Crystals of space group P4/mmm that contain selenium: density and volume per atom

The table covers 9 crystals of space group P4/mmm that contain selenium. Its columns give the density and volume per atom, computed with PET-OMat-S in UPET. These results say nothing about whether each crystal can actually be made. Some of them exist only on paper.

```
crystal,density (g/cm³),volume per atom (Å³)
Ca2SeS,3.2,24.97
CaSn2PbSe6,5.4,29.73
NaSc2AgTe2Se2,5.4,24.23
SrSn2PbSe6,5.6,29.96
BaSn2PbSe6,5.8,30.25
TeSe,6.2,27.77
SnPb3Se4,7.4,29.50
Pb2TeSe,7.8,32.87
Hg3PtTeSe3,10.2,23.72
```

The largest volume per atom belongs to Pb2TeSe, with 32.87 Å³. The smallest volume per atom belongs to Hg3PtTeSe3, with 23.72 Å³. Sorting by density does not sort by volume per atom. In this set they seem unrelated. Density is the mean atomic mass divided by the volume per atom. With mass in u and volume in Å³, multiply by 1.6605 to get g/cm³. Split the table in two. The 5 crystals that contain lead have a mean volume per atom of 30.46 Å³. The others have a mean of 25.17 Å³. Going down a group gives a clean trend here: CaSn2PbSe6 29.73 Å³, SrSn2PbSe6 29.96 Å³, BaSn2PbSe6 30.25 Å³. The volume per atom increases each time.